Density, mean nearest-neighbour distance and minimum direct gap of crystals of four elements

For 10 crystals of four elements, density, mean nearest-neighbour distance and minimum direct gap were computed at the SCAN level with VASP 6.6.1, as listed below. The mean atomic mass is not a calculated result. It follows from the formula.

| crystal | structure | mean atomic mass (u) | density (g/cm³) | mean nearest-neighbour distance (Å) | minimum direct gap (eV) |
|---|---|---|---|---|---|
| ScGaB2N4 | P-42m | 24 | 4.45 | 1.7342 | 3.0 |
| MgZnSeS | R3m | 50 | 3.70 | 2.3862 | 2.5 |
| Al2InAsP2 | I-4m2 | 51 | 3.71 | 2.4203 | 2.1 |
| Si2SnPbO8 | Cmmm | 43 | 6.85 | 1.8406 | 1.4 |
| Mg4TiSiO8 | F-43m | 22 | 3.62 | 1.8282 | 5.2 |
| YScAl2N4 | P4/mmm | 30 | 4.57 | 2.1392 | 0.8 |
| MgCdAsCl | P-6m2 | 62 | 4.08 | 2.6285 | 0.2 |
| BaHf2PbO6 | Pmm2 | 80 | 9.35 | 2.1704 | 4.2 |
| AlGaIn2As4 | P-4m2 | 78 | 5.13 | 2.5110 | 0.6 |
| MgScNO | P4/mmm | 25 | 3.91 | 2.1777 | 1.3 |

Crystals with a larger mean nearest-neighbour distance mostly have a higher mean atomic mass as well. The trend breaks for Al2InAsP2 and BaHf2PbO6. Although the mean nearest-neighbour distance of Al2InAsP2 is larger, at 2.4203 Å against 2.1704 Å, its mean atomic mass of 51 u is lower than the 80 u of BaHf2PbO6. MgCdAsCl has the largest mean nearest-neighbour distance in the table, 2.6285 Å, and ScGaB2N4 the smallest, 1.7342 Å.